Below are 11 films with (100) faces that contain carbon with their density of states near the Fermi level and work function, as calculated in SIESTA 5.4.2 with PBE. All geometries were relaxed with PBEsol beforehand.

| crystal | crystal structure | film | DOS within 0.2 eV of the Fermi level (states/eV per atom) | work function (eV) |
|---|---|---|---|---|
| Hf2SiC(100) | Pmn2_1 | 4.8 Å | 0.8 | 3.2 |
| Ta2Mo2CN(100) | I-4m2 | 8.7 Å | 0.7 | 3.6 |
| Ti3MnB2C2(100) | – | 9 Å, Mn at the surface | 0.7 | 4.1 |
| Nb4CN2(100) | I-4m2 | 8.8 Å | 0.5 | 3.0 |
| LuNi2B2C(100) | I4/mmm | 5.1 Å | 0.5 | 4.0 |
| Ru2SiC(100) | P2_1 | 13.2 Å | 0.5 | 4.2 |
| HfTi3B2C2(100) | – | 9 Å, Hf at the surface | 0.4 | 2.6 |
| LaC2(100) | I4/mmm | 7.8 Å | 0.3 | 2.7 |
| Hf5TiC6(100) | C2/m | 9.7 Å | 0.3 | 3.0 |
| Hf3C2N(100) | C2/m | 13.7 Å | 0.2 | 2.8 |
| GeC3(100) | Imm2 | 7.1 Å | 0.1 | 4.8 |

In this table the work function and the density of states near the Fermi level do not seem to be related in any clear way. If we split the table, the 4 crystals that contain hafnium average 2.9 eV in work function, and the remaining ones 3.8 eV.